The table below lists density and formation energy for 12 crystals of space group P-3m1, calculated with rev-vdW-DF2 in VASP.

```
crystal      density (g/cm³)  formation energy (eV/atom)
HfSn3Se8                 6.2                       -0.55
Sc2Ge2Se3S2              4.5                       -1.11
MgP2H8                   1.4                        0.43
ZrPtSe4                  7.3                       -0.87
TiMo2Se4S2               5.8                       -0.80
GeSnO4                   5.7                       -1.56
GeSnSe4                  5.7                       -0.21
HfSnSe2S2                6.0                       -0.93
GeSnTe4                  6.6                       -0.05
CrPtSe4                  7.6                       -0.40
GeSnS4                   4.1                       -0.40
Mo2TeS3                  5.9                       -0.79
```

Density ranges from 1.4 g/cm³ for MgP2H8 to 7.6 g/cm³ for CrPtSe4. In this set, formation energy does not follow density in any clear way. Mean density: 6.2 g/cm³ for the 7 crystals that contain selenium, 4.7 g/cm³ for the remaining ones.